**Table of density, minimum optical phonon frequency, transverse speed of sound and elastic constant C11 for crystals of space group R3m**

The density, minimum optical phonon frequency, transverse speed of sound and elastic constant C11 given here for 11 crystals of space group R3m come from PET-OMat-S calculations in UPET.

```
crystal     density (g/cm³)  min. optical phonon at Γ (cm⁻¹)  transverse speed of sound (km/s)  C11 (GPa)
GeSnTeSe              5.799                               52                              1.70      65.42
SiSn2Pb               5.779                               27                              1.87      68.61
Al4Sb3As              3.991                               28                              2.73      95.91
Al4CdAs4Se            4.046                               36                              2.89     111.98
Al7As5P2              3.261                               42                              3.56     133.73
Mn2NiPdSb2            7.690                               77                              2.31     160.79
NbInCS                5.861                               55                              2.77     177.45
Al2CoNi               5.546                              111                              3.18     185.74
Al4PN3                2.977                              112                              5.14     242.17
Co2Cu2Pt             11.680                               59                              2.56     324.01
Nb3VWC5               8.838                               64                              4.30     500.60
```

- Where the minimum optical phonon frequency is higher, the elastic constant C11 is mostly higher as well.
- GeSnTeSe is an exception: its minimum optical phonon frequency is higher than that of Al4Sb3As (52 cm⁻¹ against 28 cm⁻¹), yet its elastic constant C11 is lower (65.42 GPa against 95.91 GPa).
- The same reversal holds for Mn2NiPdSb2 relative to Co2Cu2Pt: a higher minimum optical phonon frequency (77 cm⁻¹ against 59 cm⁻¹) together with a lower elastic constant C11 (160.79 GPa against 324.01 GPa).